**Computed values for point defects in crystals that contain antimony: distance to the site's neighbours and change in volume per atom**

These are my PET-OMAD-S results from UPET 0.3.1 for 7 point defects in crystals that contain antimony, listing the distance to the site's neighbours and change in volume per atom of each.

| crystal | crystal structure | defect | mean distance to neighbours (Å) | change in volume (%) |
|---|---|---|---|---|
| Cu3SbS4 | I-42m | 12.5% N | 1.9598 | −6.05 |
| ZnSnSb2 | I-42d | 12.5% Al | 2.6709 | −1.32 |
| AlB4Sb5 | R3m | S-doped, cell of 30 atoms | 2.2261 | −1.36 |
| LaAgSb2 | P4/nmm | 12.5% Bi | 2.9398 | 0.68 |
| Al2Ga2Sb2AsP | Pm | 12.5% Si | 2.5006 | −0.57 |
| Ga4SbAs3 | R3m | 6.25% Si | 2.4312 | −0.18 |
| AlInSbP | R3m | 14.3% S | 2.6191 | 0.42 |

In general, the distance to the site's neighbours and the change in volume per atom go up together here. Where the distance to the site's neighbours is larger, the change in volume per atom tends to be larger too. One case that doesn't fit is ZnSnSb2 with 12.5% Al compared with Ga4SbAs3 with 6.25% Si. The distance to the site's neighbours of ZnSnSb2 with 12.5% Al is 2.6709 Å and that of Ga4SbAs3 with 6.25% Si is 2.4312 Å, but the change in volume per atom of ZnSnSb2 with 12.5% Al (−1.32 %) is smaller than the −0.18 % of Ga4SbAs3 with 6.25% Si. I get the largest distance to the site's neighbours for LaAgSb2 with 12.5% Bi, 2.9398 Å, and the smallest distance to the site's neighbours for Cu3SbS4 with 12.5% N, 1.9598 Å.